Sheets that contain tellurium: electron affinity, minimum direct gap and ionisation energy

This brief covers 8 sheets that contain tellurium. Their electron affinity, minimum direct gap and ionisation energy, as listed in the table, were calculated with vdW-DF-C09 in SIESTA.

| crystal | form | electron affinity (eV) | minimum direct gap (eV) | ionisation energy (eV) |
|---|---|---|---|---|
| SrBi2Te4 | single layer | 4.355 | 1.388 | 5.633 |
| BiSbTe3 | single layer | 4.286 | 1.087 | 5.209 |
| PbBi2Te4 | single layer | 4.308 | 1.367 | 5.436 |
| MoTe2 | 3 layers | 4.057 | 1.055 | 4.885 |
| GeTe | single layer | 3.452 | 0.919 | 4.245 |
| GeBi2Te4 | single layer | 4.170 | 1.203 | 5.239 |
| Bi2Te3 | single layer | 4.298 | 1.288 | 5.368 |
| SnBi2Te4 | single layer | 4.290 | 0.999 | 5.164 |

Crystals with a larger minimum direct gap tend to have a higher ionisation energy as well. MoTe2 and SnBi2Te4 run against this tendency. The minimum direct gap of MoTe2 is larger (1.055 eV against 0.999 eV), yet its ionisation energy is lower (4.885 eV against 5.164 eV). The largest minimum direct gap in the table belongs to SrBi2Te4 (1.388 eV). The smallest belongs to GeTe (0.919 eV).